The maximum atomic spin moment and volume per atom of 16 crystals of two elements were obtained from PBE calculations performed with SIESTA and are collected in the table.

<table>
<tr><th>crystal</th><th>structure</th><th>max. spin moment of an atom (μB)</th><th>volume per atom (Å³)</th></tr>
<tr><td>FeF2</td><td>P4_2/mnm</td><td>3.62</td><td>12.258</td></tr>
<tr><td>MnRh</td><td>CsCl type</td><td>3.62</td><td>14.058</td></tr>
<tr><td>Mo2F5</td><td>C2/c</td><td>3.60</td><td>16.279</td></tr>
<tr><td>MnGa</td><td>CsCl type</td><td>3.20</td><td>14.643</td></tr>
<tr><td>FeNi3</td><td>C2/m</td><td>2.80</td><td>11.056</td></tr>
<tr><td>FeIr</td><td>R-3m</td><td>2.74</td><td>13.418</td></tr>
<tr><td>CrF3</td><td>R-3c</td><td>2.71</td><td>11.581</td></tr>
<tr><td>Fe3Ag</td><td>Cu3Au type</td><td>2.71</td><td>13.397</td></tr>
<tr><td>MnAl</td><td>CsCl type</td><td>1.90</td><td>12.884</td></tr>
<tr><td>CoAg</td><td>WC type</td><td>1.79</td><td>14.547</td></tr>
<tr><td>MoO2</td><td>P4_2/mnm</td><td>1.73</td><td>11.168</td></tr>
<tr><td>Ag2Ru</td><td>antifluorite</td><td>1.70</td><td>20.107</td></tr>
<tr><td>Ag3Mo</td><td>Fm-3m</td><td>1.06</td><td>17.276</td></tr>
<tr><td>VO2</td><td>rutile</td><td>1.04</td><td>9.975</td></tr>
<tr><td>HfCo</td><td>CsCl type</td><td>0.86</td><td>15.817</td></tr>
<tr><td>NiPd</td><td>NiAs type</td><td>0.83</td><td>13.320</td></tr>
</table>

Although MoO2 and Ag2Ru have almost equal maximum atomic spin moments (1.73 μB and 1.70 μB), a clear difference in the volume per atom is found, with 11.168 Å³ against 20.107 Å³. From the values obtained, no clear connection between the maximum atomic spin moment and the volume per atom is found. A mean maximum atomic spin moment of 3.31 μB is obtained for the 3 crystals that contain fluorine, compared with 2.00 μB for the rest. It is known that PBE usually gives slightly larger volumes than measured, which leads to slightly too low densities.